# Computed formation energy, lattice parameter a and minimum optical phonon frequency for a set of crystals of space group I4/m

The formation energy, lattice parameter a and minimum optical phonon frequency in this table belong to 8 crystals of space group I4/m and result from calculations with MACE-MPA-0+D3(BJ) in MACE.

```
crystal	formation energy (eV/atom)	a (Å)	min. optical phonon at Γ (cm⁻¹)
Sr2ZrHfO6	-3.5631	5.77	-84.38
Sr2HfTiO6	-3.5081	5.63	-37.14
Sr2HfSnO6	-3.0928	5.72	-74.30
Sr2ZrSnO6	-3.0121	5.76	-80.06
Sr2TiPbO6	-2.6485	5.70	-71.55
ScTaPb2O6	-2.5811	5.73	-59.32
Mg2ZrSnO6	-2.4527	5.60	-283.58
K4IrO4	-1.4149	7.79	107.55
```

The formation energy ranges from -3.5631 eV/atom for Sr2ZrHfO6 up to -1.4149 eV/atom for K4IrO4. The minimum optical phonon frequency and the formation energy show no clear relation in this table. Averaged over the 5 crystals that contain strontium, the formation energy comes to -3.1649 eV/atom. The other crystals give a mean of -2.1496 eV/atom. Read each negative entry in the table as an imaginary frequency. If you find one, the structure is not stable in the form we computed. These calculations do not tell us whether all of these crystals can be made. Some of them exist only on paper.